### Calculated density of states near the Fermi level and Fermi velocity for crystals of three elements

We calculate the density of states near the Fermi level and Fermi velocity of 6 crystals of three elements with PBE+D3(BJ), running VASP 6.6.1, and collect the results in this table. A prior relaxation with PBEsol provides the crystal structures for these calculations. The formula alone fixes the mean atomic mass, so this column is not a calculated result.

```
crystal     structure  mean atomic mass (u)  DOS within 0.2 eV of the Fermi level (states/eV per atom)  mean Fermi velocity (×10⁵ m/s)
SrGaCu2          R-3m                 71.11                                                      0.474                             6.3
CuAuSb2         P-3m1                126.01                                                      0.422                             8.1
LiMgBi   half-Heusler                 80.08                                                      0.253                             6.6
GeSn2C            R3m                 80.52                                                      0.193                             4.3
ZnGeAs2           R3m                 71.96                                                      0.154                             4.8
In2BiP            R3m                117.40                                                      0.153                             3.8
```

The data show a tendency for the Fermi velocity to follow the density of states near the Fermi level, so crystals with a higher density of states near the Fermi level mostly show a higher Fermi velocity. Compare SrGaCu2 with CuAuSb2: SrGaCu2 has a higher density of states near the Fermi level (0.474 states/eV per atom against 0.422 states/eV per atom), and still its Fermi velocity is lower (6.3 ×10⁵ m/s against 8.1 ×10⁵ m/s). SrGaCu2 has the highest density of states near the Fermi level in the table, at 0.474 states/eV per atom, and In2BiP has the lowest, at 0.153 states/eV per atom.